**Maximum gap near the Fermi level and distance to the site's neighbours for a set of point defects in crystals that contain sulfur**

Each row holds one of 14 point defects in crystals that contain sulfur, together with its maximum gap near the Fermi level and distance to the site's neighbours. The values come from PBE+D3(BJ) calculations run in the unnamed code.

```
crystal	crystal structure	defect	max. gap near the Fermi level (eV)	mean distance to neighbours (Å)
Ga3InS4	P3m1	6.25% Cl	0.795	2.5982
ZrSeS	C2/m	12.5% N	0.233	2.0638
WMo3Se4S4	Cm	8.33% V	0.695	2.3930
WMoS4	P-6m2	25% Sc, −0.5% biaxial strain in the (0001) plane	0.557	2.4555
MoSeS	R3m	11.1% Cl, −3% biaxial strain in the (0001) plane	0.777	2.4538
W4SeS7	P3m1	Cl-doped, cell of 48 atoms	0.353	2.5101
W3Se2S4	Cm	5% Cl	0.841	2.4797
WS2	R3m	12.5% Sb	0.713	2.7493
BiSb3Te4S2	R3m	N-doped, cell of 30 atoms	0.562	2.2758
Ga3InSe3S	P3m1	3.7% Cd	0.341	2.6124
SnSeS	P-3m1	Cl-doped, −0.8% biaxial strain in the (0001) plane, cell of 24 atoms	0.523	2.7676
HfS2	CdI2 type	25% Cl	0.361	2.6247
PtSnSeS3	P3m1	25% Sb, −0.8% biaxial strain in the (0001) plane	0.278	2.5982
Mo4Te3Se2S3	Cm	16.7% I	0.462	2.8211
```

As far as this table goes, distance to the site's neighbours does not follow maximum gap near the Fermi level in any clear way. Of all entries, W3Se2S4 with 5% Cl has the largest maximum gap near the Fermi level (0.841 eV) and ZrSeS with 12.5% N the smallest (0.233 eV).